For 11 films that contain silicon, we calculated the ionisation energy, minimum direct gap and electron affinity with PBE+D3(BJ), using CP2K 2026.2. The results are collected in the table below. All structures were taken from an earlier relaxation with PBEsol.

```
crystal            crystal structure             film  ionisation energy (eV)  minimum direct gap (eV)  electron affinity (eV)
SiC(10-10)                    P6_3mc  5.3 Å, H-capped                   4.981                      3.3                   1.694
MgSiN2(110)                    I-42d            4.9 Å                   5.083                      2.2                   3.098
SiGe3Sn2(010)                     Cm  6.3 Å, H-capped                   4.754                      1.6                   3.416
SiC3(11-20)                      R3m            4.2 Å                   4.463                      0.5                   4.000
Si4Ge2SnC3(11-20)               P3m1            3.5 Å                   4.993                      0.8                   4.219
Si2GeC(100)                   Pmn2_1            9.9 Å                   4.747                      0.6                   4.374
ZnSiP2(11-20)                   P3m1            7.5 Å                   5.184                      1.0                   4.695
SiO2(0001)                    P3_221            9.1 Å                   8.421                      3.8                   4.714
SiGeO4(010)                   Pmn2_1            8.7 Å                   8.354                      3.2                   5.133
In2Si2O7(110)                   C2/m           10.4 Å                   7.398                      2.4                   5.152
SnSiO4(100)                      I-4            5.3 Å                   7.750                      2.5                   5.326
```

The minimum direct gap is largest for SiO2(0001) (3.8 eV) and smallest for SiC3(11-20) (0.5 eV). The minimum direct gap and the ionisation energy largely go together in this set: a larger minimum direct gap usually comes with a higher ionisation energy. The trend does not hold for SiC(10-10) and ZnSiP2(11-20). Although the minimum direct gap of SiC(10-10) is larger (3.3 eV versus 1.0 eV), its ionisation energy (4.981 eV) is lower than that of ZnSiP2(11-20) (5.184 eV). Averaged over the 4 crystals that contain oxygen, the minimum direct gap is 3.0 eV. For the remaining crystals it is 1.4 eV.